Table of density of states near the Fermi level and work function for films with (10-10) faces

This table covers 12 films with (10-10) faces. For each crystal it gives density of states near the Fermi level and work function, as calculated with PW91 in SIESTA 5.4.2. Relaxation of the structures was done separately, with PBEsol.

| crystal | crystal structure | film | DOS within 0.2 eV of the Fermi level (states/eV per atom) | work function (eV) |
|---|---|---|---|---|
| NiPd(10-10) | R-3m | 6.1 Å | 1.507 | 4.85 |
| Ru(10-10) | hcp | 7.0 Å | 1.394 | 4.63 |
| NiCu(10-10) | R-3m | 4.3 Å | 1.095 | 4.73 |
| VP(10-10) | NiAs type | 8.0 Å | 0.919 | 4.60 |
| TiGaNi(10-10) | P-62m | 17.4 Å | 0.758 | 3.90 |
| Ti2CN(10-10) | R-3m | 5.2 Å | 0.631 | 3.62 |
| TiCrSb2(10-10) | P-3m1 | 7.0 Å | 0.631 | 4.58 |
| TaCrC2(10-10) | R-3m | 3.6 Å | 0.527 | 4.03 |
| PdSe(10-10) | NiAs type | 13.3 Å | 0.519 | 5.20 |
| ZrTi2N3(10-10) | P-3m1 | 10.6 Å | 0.467 | 3.51 |
| HfN(10-10) | NiAs type | 10.8 Å | 0.362 | 3.13 |
| ScCuSi(10-10) | P-62m | 16.4 Å | 0.273 | 2.83 |

The work function and the density of states near the Fermi level tend to rise together in this table. Compare PdSe(10-10) with VP(10-10). The work function of PdSe(10-10) is larger: 5.20 eV against 4.60 eV. The density of states near the Fermi level of PdSe(10-10) is lower: 0.519 states/eV per atom against 0.919 states/eV per atom. The work function hardly separates Ru(10-10) (4.63 eV) from TiCrSb2(10-10) (4.58 eV). The density of states near the Fermi level does, at 1.394 states/eV per atom against 0.631 states/eV per atom. The work function ranges from 2.83 eV for ScCuSi(10-10) to 5.20 eV for PdSe(10-10). The mean work function is 3.42 eV for crystals that contain nitrogen. There are 3 of them. The remaining crystals average 4.37 eV.